Band gap, mean nearest-neighbour distance and formation energy computed for crystals that contain lanthanum

18 crystals that contain lanthanum were calculated with PBE in VASP. The table gives their band gap, mean nearest-neighbour distance and formation energy.

| crystal | structure | band gap (eV) | mean nearest-neighbour distance (Å) | formation energy (eV/atom) |
|---|---|---|---|---|
| LaLuSc2O6 | R32 | 3.773 | 2.127 | -3.48 |
| La2Te2BrCl | P2_1/c | 0.801 | 3.143 | -1.90 |
| LaY2Al3O9 | P-3m1 | 3.026 | 2.011 | -3.24 |
| La2CuAgSb4 | P-4m2 | 0.000 | 2.999 | -0.73 |
| LaLuAl2O6 | R3 | 5.092 | 1.987 | -3.30 |
| La2CrO6 | I-42m | 2.313 | 2.000 | -2.82 |
| KLaNb2O6 | P4/mmm | 0.000 | 2.182 | -2.77 |
| NaLaZrHfO6 | I-4 | 3.802 | 2.179 | -3.23 |
| LaNi5 | P6/mmm | 0.000 | 2.531 | -0.29 |
| LaGd3S6 | P3m1 | 1.194 | 2.792 | -2.03 |
| CaLa5 | C2/m | 0.000 | 3.703 | 0.03 |
| LaYGa4Rh6 | P6/mmm | 0.000 | 2.632 | -0.78 |
| La2Y2Bi3Sb | Pmm2 | 0.000 | 3.186 | -1.04 |
| LaGaO3 | Imma | 3.145 | 2.082 | -2.68 |
| La3ScAl2O9 | P4/mmm | 2.973 | 2.077 | -3.30 |
| La3GaBr3 | Pm-3m | 0.000 | 3.073 | -1.48 |
| La2Ga5In5Co | I-4m2 | 0.000 | 2.779 | -0.27 |
| La2AlFeO6 | R-3 | 0.633 | 2.032 | -2.78 |

A higher formation energy tends to go with a smaller band gap in this set. The trend breaks for La2Te2BrCl and KLaNb2O6. Although the formation energy of La2Te2BrCl is higher, at -1.90 eV/atom against -2.77 eV/atom, its band gap of 0.801 eV is larger than the 0.000 eV of KLaNb2O6.

9 entries contain oxygen. Their formation energy averages -3.07 eV/atom, compared with -0.94 eV/atom for the others. Of all entries, CaLa5 reaches the highest formation energy (0.03 eV/atom), while LaLuSc2O6 has the lowest (-3.48 eV/atom). A pair close in formation energy is LaY2Al3O9 and LaLuAl2O6 (-3.24 eV/atom, -3.30 eV/atom). Their band gaps are 3.026 eV and 5.092 eV.

The band gaps here come from PBE, which usually gives values smaller than those measured.